## Table of mean nearest-neighbour distance and minimum direct gap for single layers

The table holds 15 single layers with their mean nearest-neighbour distance and minimum direct gap, all calculated with LDA using SIESTA.

```
crystal      mean nearest-neighbour distance (Å)  minimum direct gap (eV)
TiSnSe4                                     2.58                     0.35
InSb3Te6                                    2.97                     0.74
InSb3Te3Se3                                 2.84                     0.83
InSbTe2Se                                   2.89                     0.93
Sc2Te3                                      2.83                     0.94
In2S3                                       2.56                     1.11
Pt3Se5S                                     2.46                     1.36
Tl2S                                        2.86                     1.38
SnPbSe2                                     2.76                     1.44
Mo2TeSeS2                                   2.47                     1.55
WSe2                                        2.54                     1.77
InSe                                        2.64                     1.82
Zr2BrN2Cl                                   2.34                     2.02
PtAsF                                       2.31                     2.03
MgPbO2                                      2.08                     3.38
```

Crystals with a larger mean nearest-neighbour distance mostly have a smaller minimum direct gap, though not in every case. I note Tl2S as an exception. Against TiSnSe4, it has the larger mean nearest-neighbour distance (2.86 Å against 2.58 Å), while its minimum direct gap is larger (1.38 eV against 0.35 eV). InSe and Pt3Se5S also go against the trend. InSe has the larger mean nearest-neighbour distance of the two (2.64 Å against 2.46 Å), but its minimum direct gap is larger than that of Pt3Se5S (1.82 eV against 1.36 eV). The 3 crystals that contain antimony have a mean minimum direct gap of 0.83 eV, the others one of 1.60 eV.